Computed maximum atomic spin moment and gap between filled and empty levels for point defects in crystals that contain bromine

Here we compare 16 point defects in crystals that contain bromine by their maximum atomic spin moment and gap between filled and empty levels. Every value comes from a PBE calculation in GPAW 26.7.0.

```
crystal      crystal structure                                                                                                     defect  max. spin moment of an atom (μB)  gap between filled and empty levels (eV)
Na3BrO                   Pm-3m                                                                                  S-doped, cell of 40 atoms                             0.102                                     0.000
As4P3Br3                     –                                                           P vacancy (site 2 of 3), sheet, cell of 29 atoms                             0.123                                     0.137
BeBr2                   P3_121                                                                          Br interstitial, cell of 28 atoms                             0.309                                     0.573
InBr                      Cmcm                                                                                 Cd-doped, cell of 24 atoms                             0.160                                     0.000
Li4Br3Cl                   I-4                                                                    far pair of S dopants, cell of 32 atoms                             0.454                                     0.168
K3BrCl2                  P-3m1                                                                               Br vacancy, cell of 35 atoms                             0.007                                     0.057
Rb2SnBr6                 Fm-3m                                                                                                   4.17% Te                             0.337                                     0.000
Cs2Rb2BrCl3               Pmm2  Cl vacancy (next to 2 Br, 4 Cl, 4 Cs and 4 Rb), +0.8% biaxial strain in the (100) plane, cell of 31 atoms                             0.008                                     0.133
CsTlBrCl                  P4mm                                                                                 Cd-doped, cell of 32 atoms                             0.225                                     0.157
Pb2BrClF2                 P4mm                                                                                  O-doped, cell of 24 atoms                             0.238                                     0.322
LaBi2BrO4               P4/mmm                                                                                                   12.5% Sn                             0.228                                     0.367
CaPdBr6                    R-3                                                                                 Ag-doped, cell of 32 atoms                             0.216                                     0.000
CsK3Br4                  Im-3m                                                                                                   6.25% Se                             0.344                                     0.280
CsRbTeBr6                F-43m                                                                               Rb vacancy, cell of 35 atoms                             0.026                                     0.000
MnBr2                        –                                                                                            14.3% Li, sheet                             4.275                                     0.000
Na4Br3Cl                 Pm-3m                                                                                                   16.7% Te                             0.333                                     0.000
```

This set of crystals reveals no clear connection between the gap between filled and empty levels and the maximum atomic spin moment.